The band gaps of 6 crystals of three elements were calculated with GPAW at the HSE06@PBE level and are collected in the table. The geometries used here come from an earlier relaxation with LDA. The mean atomic mass follows from the formula alone and needs no calculation.

```
crystal         structure  band gap (eV)  mean atomic mass (u)
LiNbO3                R3c            5.5                 29.57
Li2SO3                 Cc            6.3                 15.66
NaNbO3   cubic perovskite            3.6                 32.78
Sr2IBr3             P-6m2            4.2                 90.31
W3MoO12              I4mm            2.0                 52.47
Zn4WO7              F-43m            4.7                 46.45
```

On the whole, the band gap is smaller where the mean atomic mass is higher. The tendency does not hold for Sr2IBr3 against NaNbO3: the mean atomic mass is higher for Sr2IBr3 (90.31 u against 32.78 u), whereas its band gap is larger (4.2 eV against 3.6 eV). Li2SO3 has the largest band gap in the table (6.3 eV), and W3MoO12 the smallest band gap (2.0 eV).